The table below lists the maximum gap near the Fermi level, maximum shift of a host atom and defect formation energy of 9 point defects in crystals that contain boron. All values were calculated with PBEsol in VASP 6.6.1.

\begin{tabular}{lrrrrr}
\hline
crystal & crystal structure & defect & max. gap near the Fermi level (eV) & max. shift of a host atom (Å) & defect formation energy (eV) \\
\hline
SiB3 & Imma & B interstitial, cell of 33 atoms & 0.64 & 1.3 & 3.461 \\
Al3BN4 & P-42m & Li interstitial, +2.4\% biaxial strain in the (001) plane, cell of 33 atoms & 1.49 & 0.8 & 1.485 \\
AlBAs2 & I2\_12\_12\_1 & As vacancy (site 3 of 3), cell of 31 atoms & 0.49 & 0.6 & 2.899 \\
GaBN2 & P3m1 & N vacancy (next to 3 B and 1 Ga), cell of 35 atoms & 2.15 & 0.4 & 4.095 \\
Ga3B4As7 & R3m & Ga-on-B antisite (site 3 of 4), cell of 42 atoms & 0.25 & 0.4 & -0.878 \\
BSb & zinc blende & Cu interstitial, cell of 33 atoms & 0.61 & 0.1 & 2.540 \\
B & R-3m & Li interstitial, cell of 49 atoms & 1.11 & 0.1 & 0.561 \\
B2Te5 & I4/m & Cu interstitial, cell of 29 atoms & 0.29 & 0.1 & 0.656 \\
InBO3 & R-3c & B vacancy, cell of 39 atoms & 1.66 & 0.0 & 10.767 \\
\hline
\end{tabular}

As a rule, where the defect formation energy is higher, the maximum gap near the Fermi level is larger too. The tendency does not hold for the As vacancy in AlBAs2 compared with the Li interstitial in B. With 2.899 eV its defect formation energy is higher than the 0.561 eV of the Li interstitial in B, while its maximum gap near the Fermi level of 0.49 eV is smaller than 1.11 eV. The tendency is broken by the B interstitial in SiB3 and the Li interstitial in Al3BN4 as well. Here the higher defect formation energy belongs to the B interstitial in SiB3, 3.461 eV as opposed to 1.485 eV, whereas the maximum gap near the Fermi level is smaller for the B interstitial in SiB3 (0.64 eV) than for the Li interstitial in Al3BN4 (1.49 eV). Of all crystals in the table, the B vacancy in InBO3 has the highest defect formation energy, at 10.767 eV, and the Ga-on-B antisite in Ga3B4As7 the lowest, at -0.878 eV. The energies listed are for neutral defects, where atoms are exchanged with the pure elements.